The table lists the surface energy and work function of 8 films that contain boron, calculated with LDA in VASP.

\begin{tabular}{lrrrr}
\hline
crystal & crystal structure & film & surface energy (J/m²) & work function (eV) \\
\hline
B3SbAsP(11-20) & P3m1 & 5.1 Å & 1.57 & 5.689 \\
FeB(001) & Pnma & 7.9 Å & 3.71 & 5.170 \\
FeNiB2(010) & Amm2 & 7.0 Å & 3.57 & 5.133 \\
Ta2Nb2BC(10-10) & P-3m1 & 10.8 Å & 3.50 & 3.672 \\
TiB(001) & Pnma & 9.0 Å & 3.54 & 3.908 \\
YB6(111) & Pm-3m & 11.7 Å & 1.69 & 4.572 \\
YB4(100) & P4/mbm & 14.0 Å & 2.91 & 3.993 \\
CoB(001) & Pnma & 5.8 Å & 3.77 & 5.395 \\
\hline
\end{tabular}

Of the crystals in the table, B3SbAsP(11-20) has the largest work function, at 5.689 eV, and Ta2Nb2BC(10-10) has the smallest work function, at 3.672 eV. The work function and the surface energy show no clear relation in this table.